### Computed formation energy and volume per atom for a set of crystals of three elements

Listed below are 17 crystals of three elements, each with its formation energy and volume per atom as calculated with LDA in SIESTA.

<table>
<tr><th>crystal</th><th>structure</th><th>formation energy (eV/atom)</th><th>volume per atom (Å³)</th></tr>
<tr><td>Ga2InAs3</td><td>P3m1</td><td>-0.2611</td><td>24.24</td></tr>
<tr><td>ZnCoTe2</td><td>R3m</td><td>0.2304</td><td>23.72</td></tr>
<tr><td>LiTeH</td><td>Pmc2_1</td><td>-0.4721</td><td>21.11</td></tr>
<tr><td>Zn2Ga2Se5</td><td>P-3m1</td><td>-0.4643</td><td>19.30</td></tr>
<tr><td>Pt2Se3S</td><td>P3m1</td><td>-0.4008</td><td>18.94</td></tr>
<tr><td>Y3ScCu4</td><td>Im-3m</td><td>-0.1897</td><td>18.18</td></tr>
<tr><td>HfVW</td><td>Imma</td><td>-0.1145</td><td>16.36</td></tr>
<tr><td>ZrHfC</td><td>R3m</td><td>-0.7275</td><td>15.95</td></tr>
<tr><td>NaInO</td><td>P4/mmm</td><td>-1.2055</td><td>15.82</td></tr>
<tr><td>PdWGe2</td><td>P2_1</td><td>-0.1057</td><td>15.04</td></tr>
<tr><td>TiTaSi2</td><td>P-6m2</td><td>-0.4552</td><td>14.82</td></tr>
<tr><td>CaZrN2</td><td>R-3m</td><td>-2.1801</td><td>12.76</td></tr>
<tr><td>HfRuB</td><td>P-62m</td><td>-0.8244</td><td>12.47</td></tr>
<tr><td>Al2Cd3O6</td><td>R3m</td><td>-2.1752</td><td>12.14</td></tr>
<tr><td>PbTiO3</td><td>cubic perovskite</td><td>-2.7633</td><td>11.82</td></tr>
<tr><td>ZnGeO3</td><td>R-3c</td><td>-1.7751</td><td>10.48</td></tr>
<tr><td>Ta3Nb4N7</td><td>C2/m</td><td>-1.6026</td><td>10.38</td></tr>
</table>

Broadly, the formation energy and the volume per atom move in the same direction: the higher the one, the larger the other, with some exceptions. One exception is PdWGe2: its formation energy is higher than that of LiTeH (-0.1057 eV/atom against -0.4721 eV/atom), yet its volume per atom, 15.04 Å³, is smaller than that of LiTeH, 21.11 Å³. Between Ta3Nb4N7 and Ga2InAs3 lies the full spread in volume per atom, from 10.38 Å³ to 24.24 Å³.